The band gap and effective electron mass below were calculated for 7 crystals of three elements with optB86b-vdW, using VASP 6.6.1. Structures were relaxed beforehand with PBE+D3(BJ). The mean atomic mass is not a calculated result. It follows from the formula.

```
crystal          mean atomic mass (u)  band gap (eV)  electron mass (mₑ)
LaIO (P4/nmm)                   93.94           3.19                 0.8
TaReS4 (Pm)                     82.57           0.57                 0.7
ZrSn3S8 (P-3m1)                 58.65           0.49                 0.6
PtSnS4 (P2/m)                   73.67           0.66                 0.5
W4Te3Se5 (P3m1)                126.08           0.46                 0.5
MgH2O2 (P-3m1)                  11.66           4.49                 0.4
Bi4Te3S3 (Cm)                  131.49           0.44                 0.3
```

As mean atomic mass rises, band gap mostly falls. LaIO and ZrSn3S8 break the pattern. The mean atomic mass of LaIO is higher (93.94 u against 58.65 u), but its band gap is larger (3.19 eV against 0.49 eV). Averaged over the 4 crystals that contain sulfur, the band gap is 0.54 eV. Over the remaining crystals it is 2.71 eV.